**Table of shear modulus and refractive index for crystals that contain silicon**

The following values of shear modulus and refractive index were obtained from PBE calculations in VASP 6.6.1 for 11 crystals that contain silicon.

```
crystal            shear modulus (GPa)  long-wavelength refractive index
ZrSiO4 (F-43m)                    20.1                               1.5
Li4SiO4 (Cmcm)                    55.8                               1.7
SnSiO4 (P2)                       17.8                               1.7
Si2N2O (Cmc2_1)                   94.3                               1.8
SnSiO4 (Cmmm)                    121.5                               2.0
YTaSi2O8 (I-4m2)                  94.6                               2.0
LaTaSi2O8 (I-4m2)                 68.2                               2.1
Hf2SiSnO8 (P2)                    84.8                               2.1
HfSiGeSnO8 (P2)                   95.1                               2.1
Si4GeC5 (I-4m2)                  177.8                               2.7
SiGeC6 (P-4m2)                   242.5                               2.7
```

The table shows a tendency for the refractive index to be higher in crystals whose shear modulus is higher. The tendency does not hold for every pair. For SnSiO4 (Cmmm), the shear modulus is higher than for LaTaSi2O8 (121.5 GPa and 68.2 GPa), but the refractive index is lower (2.0 and 2.1).

A further exception is YTaSi2O8. Its shear modulus of 94.6 GPa is higher than the 84.8 GPa of Hf2SiSnO8, yet its refractive index, 2.0, is lower than that of Hf2SiSnO8 (2.1). The highest shear modulus in the table belongs to SiGeC6, at 242.5 GPa, and the lowest to SnSiO4 (P2), at 17.8 GPa. Separating the 3 crystals that contain germanium from the rest gives a mean shear modulus of 171.8 GPa for the former and 69.6 GPa for the latter. Calculations of this kind do not show whether all of these crystals can be made, and some of them exist only on paper.